**Mean nearest-neighbour distance, maximum zone-centre phonon frequency without LO shift, minimum optical phonon frequency and formation energy, calculated for crystals that contain indium**

The table gives mean nearest-neighbour distance, maximum zone-centre phonon frequency without LO shift, minimum optical phonon frequency and formation energy for 10 crystals that contain indium, calculated with PET-MAD-S 1.6 in UPET.

```
crystal	structure	mean nearest-neighbour distance (Å)	max. phonon at Γ, no LO shift (cm⁻¹)	min. optical phonon at Γ (cm⁻¹)	formation energy (eV/atom)
In5BN6	P3m1	2.01	1214.33	-313	0.02
AlGa3In4N8	P-4	1.99	694.99	105	-0.47
AlIn4As3N2	C2	2.22	604.49	75	-0.30
GaIn4As3N2	R3m	2.29	578.93	32	-0.12
In2CS	R-3m	2.48	413.43	75	0.25
Zn2Al3InSe8	C2	2.43	380.17	49	-0.94
In5As2P3	R3m	2.58	329.07	34	-0.37
InSbAsP	Pmm2	2.64	254.94	70	-0.04
GaIn2S3	Immm	2.73	214.28	-67	-0.53
In2TeSe	R-3m	3.00	127.91	41	-0.47
```

AlGa3In4N8 has the highest minimum optical phonon frequency in the table, 105 cm⁻¹. The lowest belongs to In5BN6, with −313 cm⁻¹. The table shows no clear tendency connecting minimum optical phonon frequency with mean nearest-neighbour distance.

A negative frequency in the table stands for an imaginary mode, which means the structure is unstable as given.